## Table of band gaps for crystals that contain potassium

WC calculations in SIESTA supplied the band gaps of the 16 crystals that contain potassium in the following table. The crystal structures had been relaxed beforehand with PBE. The mean atomic mass is fixed by the composition and is not an outcome of the calculations.

```
crystal,structure,mean atomic mass (u),band gap (eV)
Rb3KNi2O4,Amm2,48,0.92
K2Au2GeSe4,Fddd,96,1.25
KLaTa2O6,P4/mmm,64,0.00
KCaCO3F,P-6m2,23,4.53
K2Si3C,R32,29,0.00
KLaNb2O6,P4/mmm,46,0.00
K2YAuCl6,Fm-3m,58,2.27
KLiNb2O6,R3,33,2.51
K2SnBr6,P4/mnc,75,1.45
CsK3Cl4,R-3m,49,5.02
KLiH2O2,Amm2,13,3.02
KLaV2O6,P4/mmm,38,0.00
RbKPd3Te4,Fdd2,106,0.41
KBa3Ru2O9,P6_3/mmc,53,0.00
KCuH2O2,Amm2,23,0.00
KLaCr2O6,P4/mmm,38,0.00
```

For the 4 crystals that contain lanthanum, the mean band gap comes to 0.00 eV. The remaining crystals average 1.78 eV. Between mean atomic mass and band gap the table reveals no consistent trend.